### Crystals that contain magnesium, calculated band gap and formation energy

The band gap and formation energy of 19 crystals that contain magnesium in this table come from r2SCAN calculations in VASP.

```
crystal	structure	band gap (eV)	formation energy (eV/atom)
Mg4NiO5	C2/m	3.0	-2.676
Mg5CdO6	P4/mmm	2.1	-2.661
MgZnSiO4	Cm	3.0	-2.503
YMg2TaO6	P4/mmm	1.0	-2.503
MgCuO2	P2_1/m	0.0	-1.803
MgPb3S4	R-3m	0.6	-0.873
MgPt	P2_13	0.0	-0.766
MgZnTe2	P-31m	0.0	-0.583
MgHg2Te3	I-4m2	0.5	-0.472
Mg2Ge2Te3S3	Cm	0.0	-0.453
Mg7Pd3	Im-3m	0.0	-0.408
MgZnSn2As4	Aem2	0.2	-0.311
Mg4PbSb2P2	P4/mmm	0.0	-0.307
Mg2Ni	I4/mcm	0.0	-0.133
Y2Mg3Cd5	Amm2	0.0	-0.121
Mg3Sn	P6_3/mmc	0.0	-0.106
Mg5Cd	P-62m	0.0	-0.044
MgSnPb	Fmmm	0.0	0.011
MgSiSb2	R3m	0.0	0.035
```

The highest formation energy belongs to MgSiSb2 (0.035 eV/atom), the lowest to Mg4NiO5 (-2.676 eV/atom). A lower formation energy is mostly found in crystals whose band gap is larger.

The trend fails for MgZnSn2As4 against MgCuO2. Band gap: 0.2 eV and 0.0 eV. Formation energy: -0.311 eV/atom and -1.803 eV/atom. So MgZnSn2As4 has the larger band gap, yet its formation energy is higher. Mean formation energy: -2.429 eV/atom for the 5 crystals that contain oxygen, -0.324 eV/atom for the rest.